This table holds calculated work function, mean nearest-neighbour distance and surface energy for 9 films that contain tin, obtained with r2SCAN+rVV10 in the unnamed code.

```
crystal            crystal structure    film  work function (eV)  mean nearest-neighbour distance (Å)  surface energy (J/m²)
HfSnO4(010)                     Cmmm   3.5 Å               5.943                                 2.03                   2.41
NiSn(110)                       Pnma   9.6 Å               4.525                                 2.50                   1.67
CoSn2(101)                    I4/mcm  10.2 Å               4.452                                 2.60                   1.02
NiIrSn4(101)                  P4/mmm   3.6 Å               4.218                                 2.66                   0.99
La2Ni2Sn(100)                 P4/mbm  11.2 Å               2.466                                 2.67                   1.29
AuPdSn8(010)                    C222   5.8 Å               4.269                                 2.76                   0.49
SnPb2Se3(11-20)                P-3m1   6.4 Å               4.075                                 2.89                   0.67
SnPb2Te2Se(10-10)              P-3m1   3.9 Å               4.089                                 2.92                   0.63
Ba4CdHgSn2(10-10)               R-3m   5.2 Å               2.305                                 3.35                   0.65
```

- The smallest work function in the table belonged to Ba4CdHgSn2(10-10) (2.305 eV), the largest to HfSnO4(010) (5.943 eV).
- As a tendency, crystals with a larger mean nearest-neighbour distance showed a smaller work function.
- This did not hold for SnPb2Te2Se(10-10) and La2Ni2Sn(100). SnPb2Te2Se(10-10) had a larger mean nearest-neighbour distance (2.92 Å, against 2.67 Å for La2Ni2Sn(100)), and yet its work function was larger: 4.089 eV against 2.466 eV.